Computed effective hole mass and band gap of crystals that contain yttrium

The table below lists the effective hole mass and band gap of 6 crystals that contain yttrium, calculated with RPBE in GPAW. The crystal structures were relaxed beforehand with PBE, a different method from the one used for these calculations.

```
crystal            hole mass (mₑ)  band gap (eV)
YScAlInN4 (Cm)                0.7           1.52
Y3Sc2InN6 (P3m1)              0.4           0.60
CsYCdTe2Se (Cmcm)             0.4           1.67
YAl2InO6 (R3)                 1.7           3.34
YTaO4 (P-4m2)                 1.4           2.43
YAl2GaN4 (Cmmm)               0.6           1.93
```

Averaged over the 3 crystals that contain nitrogen, the effective hole mass comes to 0.6 mₑ. The other crystals average 1.2 mₑ. In most cases, the crystals whose effective hole mass is larger are also those whose band gap is larger. YScAlInN4 and CsYCdTe2Se go against this tendency. The effective hole mass is 0.7 mₑ for YScAlInN4 and 0.4 mₑ for CsYCdTe2Se, so it is larger for YScAlInN4, but the band gap of YScAlInN4 is smaller: 1.52 eV compared with 1.67 eV.